Density of states near the Fermi level and Fermi velocity of crystals of two elements

Here are 8 crystals of two elements, with their density of states near the Fermi level and Fermi velocity as calculated with PBE using FLEUR. Structural relaxation was done beforehand, with PBEsol. Mean atomic mass comes straight from the formula rather than from the calculations.

```
crystal   structure  mean atomic mass (u)  DOS within 0.2 eV of the Fermi level (states/eV per atom)  mean Fermi velocity (×10⁵ m/s)
TiCo           R-3m                    53                                                        1.0                             3.8
LiCd          Fd-3m                    60                                                        0.3                            10.4
FeRh      CsCl type                    79                                                        1.0                             3.1
InTe      rock salt                   121                                                        0.5                            10.0
PtGe          I-4m2                   134                                                        0.5                             7.4
ZrHf          P-3m1                   135                                                        0.9                             3.3
TaW3     Cu3Au type                   183                                                        1.4                             3.5
LuAu      CsCl type                   186                                                        0.5                             7.2
```

Looking at Fermi velocity alone, LiCd leads with 10.4 ×10⁵ m/s, and FeRh trails with 3.1 ×10⁵ m/s. By and large, the higher the density of states near the Fermi level, the lower the Fermi velocity. TiCo and ZrHf go against this tendency. TiCo has the higher density of states near the Fermi level (1.0 states/eV per atom against 0.9 states/eV per atom), yet its Fermi velocity is higher than that of ZrHf: 3.8 ×10⁵ m/s compared with 3.3 ×10⁵ m/s.